# Table: maximum atomic spin moment, volume per atom and density of crystals of space group C2

Calculated values of maximum atomic spin moment, volume per atom and density for 18 crystals of space group C2 are given below. All runs used rev-vdW-DF2 in VASP 6.6.1. Some of these crystals exist only on paper. Calculations of this kind gave no indication whether all of them can be made.

```
crystal      max. spin moment of an atom (μB)  volume per atom (Å³)  density (g/cm³)
MnH4SCl2O                                4.43                14.789            2.220
TiCrCl6                                  2.99                23.093            2.809
MnSnP2S6                                 4.20                22.358            3.178
MnCrP2S6                                 3.94                18.873            3.178
MnFeP2S6                                 3.86                18.984            3.193
FeNiP2S6                                 3.09                18.450            3.320
FeCoP2S6                                 2.97                18.098            3.386
CuMoP2S6                                 2.10                19.425            3.537
CoAs2PCl2                                1.57                21.501            3.999
MnNiAs2S6                                1.44                18.649            4.059
LiVP2Se6                                 1.81                22.629            4.356
MnGeP2Se6                                4.16                24.379            4.518
NiSiP2Se6                                0.84                22.020            4.695
NiGeP2Se6                                1.08                23.152            4.785
VCuP2Se6                                 1.93                22.084            4.889
CrAgP2Se6                                2.85                23.188            4.982
AgMoP2Se6                                2.14                23.751            5.171
TiMnIr2Br12                              4.27                27.149            5.528
```

TiMnIr2Br12 came out with the largest volume per atom (27.149 Å³), while MnH4SCl2O had the smallest volume per atom (14.789 Å³). The table showed a tendency for the density to be higher in crystals whose volume per atom was larger. One case ran the other way: TiCrCl6, with the larger volume per atom (23.093 Å³ against 18.649 Å³ for MnNiAs2S6), had a density of 2.809 g/cm³, lower than the 4.059 g/cm³ of MnNiAs2S6. Density was taken as the mean atomic mass divided by the volume per atom. With mass in u and volume in Å³, the quotient was multiplied by 1.6605 to give g/cm³. Similar volume per atom did not mean similar density here. For TiCrCl6 and NiGeP2Se6 the volume per atom was 23.093 Å³ and 23.152 Å³, while the density was 2.809 g/cm³ and 4.785 g/cm³. The mean volume per atom was 18.703 Å³ among the 8 crystals that contain sulfur and 23.295 Å³ among the rest.